# Computed density of states near the Fermi level and Fermi velocity of crystals of two elements

Calculated with PBEsol in FLEUR, the density of states near the Fermi level and Fermi velocity of 11 crystals of two elements are collected in the table below. All calculations start from structures relaxed with PBE. The column for mean atomic mass is derived from the formula alone.

| crystal | DOS within 0.2 eV of the Fermi level (states/eV per atom) | mean atomic mass (u) | mean Fermi velocity (×10⁵ m/s) |
|---|---|---|---|
| CrN (rock salt) | 1.3 | 33.0 | 2.161 |
| NbC (rock salt) | 0.4 | 52.5 | 8.042 |
| NbC (NiAs type) | 0.5 | 52.5 | 4.251 |
| PdSi (P4/nmm) | 0.3 | 67.3 | 6.999 |
| LiAg2 (P-3m1) | 0.3 | 74.2 | 10.908 |
| CuRh (WC type) | 1.4 | 83.2 | 2.814 |
| HfN (wurtzite) | 0.7 | 96.2 | 3.936 |
| ZnTe (NiAs type) | 0.3 | 96.5 | 5.077 |
| WP (WC type) | 0.4 | 107.4 | 6.583 |
| Ag3Sn (Cu3Au type) | 0.3 | 110.6 | 11.329 |
| IrRu (R-3m) | 0.9 | 146.6 | 6.831 |

Crystals with a higher Fermi velocity mostly have a lower density of states near the Fermi level. Not every pair follows this. For NbC (rock salt), the Fermi velocity is higher than for ZnTe (8.042 ×10⁵ m/s against 5.077 ×10⁵ m/s), but the density of states near the Fermi level is higher (0.4 states/eV per atom against 0.3 states/eV per atom).